# Calculated volume per atom and density of crystals that contain sulfur

Calculations with PBE, performed in VASP, provide the volume per atom and density of the 9 crystals that contain sulfur shown below. The chemical formula fixes the mean atomic mass, so this quantity requires no calculation.

| crystal | volume per atom (Å³) | mean atomic mass (u) | density (g/cm³) |
|---|---|---|---|
| Cd2S5 (C2) | 25.54 | 55.02 | 3.577 |
| YGe2S3 (P6mm) | 25.31 | 55.06 | 3.612 |
| Sb2S3 (Pnma) | 26.26 | 67.94 | 4.296 |
| Cd2S (P1) | 26.80 | 85.63 | 5.305 |
| V3S (I-42m) | 12.68 | 46.22 | 6.053 |
| ZnCd2S (P6_3/mmc) | 21.95 | 80.56 | 6.095 |
| ZnCd4S (P4/mmm) | 23.55 | 91.18 | 6.429 |
| WS3 (P4/mmm) | 14.69 | 70.00 | 7.913 |
| Hf3S5 (Pm-3m) | 17.72 | 86.97 | 8.150 |

Crystals with a higher density generally have a smaller volume per atom. Against this tendency, the volume per atom of Cd2S is larger than that of Cd2S5, 26.80 Å³ as opposed to 25.54 Å³, even though Cd2S has the higher density of the two (5.305 g/cm³ as opposed to 3.577 g/cm³).

Because density is mean atomic mass divided by volume per atom, a larger volume can be outweighed by heavier atoms. This is the case for Cd2S, whose atoms average 85.63 u against 55.02 u for Cd2S5, making it the denser crystal. The comparison of ZnCd4S with V3S also runs against the tendency. With a density of 6.429 g/cm³, compared with 6.053 g/cm³ for V3S, ZnCd4S has the higher density of the two, but its volume per atom is larger: 23.55 Å³ against 12.68 Å³. Between the two, ZnCd4S has more room per atom yet the higher density. Heavier atoms are the reason: on average 91.18 u for ZnCd4S and 46.22 u for V3S. The largest volume per atom belongs to Cd2S (26.80 Å³), the smallest to V3S (12.68 Å³).